Effective hole mass and band gap of crystals that contain tellurium

For 12 crystals that contain tellurium, the table gives the effective hole mass and band gap. These are calculated values, obtained with optB88-vdW in CP2K 2026.2. The crystal structures used here had been relaxed beforehand with PBE+D3(BJ).

```
crystal       structure  hole mass (mₑ)  band gap (eV)
Sb8Te3Se9            Pm            0.77          0.527
W2TeSe3          Pmc2_1            0.90          0.830
ScSb3Te3Se3         R3m            0.51          0.679
CdPbTe2             R3m            0.35          0.637
Bi2Sb2Te4SeS         Cm            0.09          0.344
MoTeSe               Pm            1.28          0.724
WMoTeSe3         Pmn2_1            1.01          0.731
CdMoTeO6        P-42_1m            1.85          3.053
MgCdTe2             R3m            0.37          1.201
WMoTe4               Cm            1.20          0.840
WMoTe2Se2          P3m1            0.94          0.663
In6TeSe4S            Cm            0.26          0.601
```

The band gap ranges from 0.344 eV for Bi2Sb2Te4SeS up to 3.053 eV for CdMoTeO6. In most of the table, the band gap grows with the effective hole mass, so that a larger effective hole mass tends to come with a larger band gap.

MoTeSe and MgCdTe2 go against the tendency. Although the effective hole mass of MoTeSe is larger (1.28 mₑ versus 0.37 mₑ), its band gap is smaller than that of MgCdTe2 (0.724 eV versus 1.201 eV). Likewise, Sb8Te3Se9 has a larger effective hole mass than CdPbTe2 (0.77 mₑ and 0.35 mₑ), while its band gap is smaller: 0.527 eV for Sb8Te3Se9 and 0.637 eV for CdPbTe2. Splitting the table in two, we find a mean band gap of 1.630 eV for the 3 crystals that contain cadmium and of 0.660 eV for the rest.